Below you will find distance to the site's neighbours, substitution energy and change in volume per atom of 7 zirconium-doped crystals that contain germanium. The numbers come from PET-OMat-S calculations run in UPET.

```
crystal   crystal structure                      defect  mean distance to neighbours (Å)  substitution energy (eV)  change in volume (%)
Ge3N4                 Fd-3m  Zr-doped, cell of 28 atoms                           2.1521                      -2.1                  3.28
HfGeO4               I4_1/a  Zr-doped, cell of 24 atoms                           2.2196                       0.3                  0.48
W3Si5Ge                Fmm2  Zr-doped, cell of 27 atoms                           2.7069                       0.0                  2.07
Ti4Si7Ge                 C2  Zr-doped, cell of 24 atoms                           2.9120                       0.2                  2.34
WSiGe                  Pmmn  Zr-doped, cell of 24 atoms                           2.7634                      -0.9                  2.34
YAuGe                P6_3mc  Zr-doped, cell of 24 atoms                           3.2035                       1.3                 -1.28
Ti3GeC2            P6_3/mmc  Zr-doped, cell of 48 atoms                           2.2734                       0.4                  1.16
```

In most cases a higher substitution energy goes along with a smaller change in volume per atom. Zr-doped Ti4Si7Ge and Zr-doped W3Si5Ge are a case where it does not hold. Zr-doped Ti4Si7Ge has 0.2 eV for substitution energy and Zr-doped W3Si5Ge has 0.0 eV, yet the change in volume per atom of Zr-doped Ti4Si7Ge is larger, at 2.34 % against 2.07 %. The highest substitution energy in the table belongs to Zr-doped YAuGe, at 1.3 eV, and the lowest to Zr-doped Ge3N4, at -2.1 eV. Defect energies are for neutral defects, with atoms exchanged with the pure elements.